What follows are calculated density of states near the Fermi level and maximum atomic spin moment for 9 point defects in crystals that contain cobalt. I did the calculations in the unnamed code at the HSE06 level. Before these calculations I had relaxed the crystal structures with r2SCAN.

```
crystal,crystal structure,defect,DOS within 0.4 eV of the Fermi level (states/eV per atom),max. spin moment of an atom (μB)
FeCo2Si,Heusler,"Ge-doped, cell of 32 atoms",0.11,3.31
CoPdO2,R-3m,"Co-on-Pd antisite, cell of 28 atoms",0.10,2.52
NbCo4Pt,F-43m,"Pt vacancy, cell of 23 atoms",0.43,2.06
Co,fcc,"Sb-doped, cell of 27 atoms",0.41,2.00
Co3Si,P6_3/mmc,"Al-doped, cell of 24 atoms",0.31,1.79
TaAlCo2,Heusler,"far pair of Ir dopants, cell of 32 atoms",0.13,1.50
NbAlCo2,Heusler,"H interstitial, cell of 33 atoms",0.18,1.46
Co9Ge4B2,I-42m,"B interstitial, cell of 31 atoms",0.17,1.39
Al6Co3NiRu2,Pmmm,"C interstitial, cell of 25 atoms",0.21,1.13
```

Of all the crystals here, the Pt vacancy in NbCo4Pt has the highest density of states near the Fermi level, 0.43 states/eV per atom, and the Co-on-Pd antisite in CoPdO2 the lowest density of states near the Fermi level, 0.10 states/eV per atom. There is no pattern I can make out linking density of states near the Fermi level to maximum atomic spin moment for these crystals.